Effective hole mass and minimum optical phonon frequency of crystals of space group P3m1 that contain phosphorus

Here we compare 7 crystals of space group P3m1 that contain phosphorus. For each one the table gives the effective hole mass and minimum optical phonon frequency. The values come from PBEsol calculations in VASP 6.6.1.

| crystal | hole mass (mₑ) | min. optical phonon at Γ (cm⁻¹) |
|---|---|---|
| Zn2PI | 0.245 | 46.75 |
| AlIn3AsP3 | 0.156 | 39.55 |
| Al2Ga3InP6 | 0.318 | 41.08 |
| Al5GaAs3P3 | 0.287 | 47.71 |
| LaAlP2 | 0.471 | 41.11 |
| ScAlP2 | 2.230 | 66.80 |
| YAlP2 | 1.194 | 51.71 |

At the top of the minimum optical phonon frequency scale stands ScAlP2, with 66.80 cm⁻¹. At the bottom stands AlIn3AsP3, with 39.55 cm⁻¹. As a rule, a larger effective hole mass comes with a higher minimum optical phonon frequency. The rule is a tendency, not a law.

Zn2PI has an effective hole mass of 0.245 mₑ and a minimum optical phonon frequency of 46.75 cm⁻¹. Al2Ga3InP6 has a larger effective hole mass, 0.318 mₑ. Its minimum optical phonon frequency, 41.08 cm⁻¹, is nonetheless lower. This pair goes against the trend. LaAlP2 and Al5GaAs3P3 give one more counterexample. Here LaAlP2 has the larger effective hole mass: 0.471 mₑ versus 0.287 mₑ. But the minimum optical phonon frequency of LaAlP2 is 41.11 cm⁻¹, and that value is lower than the 47.71 cm⁻¹ of Al5GaAs3P3.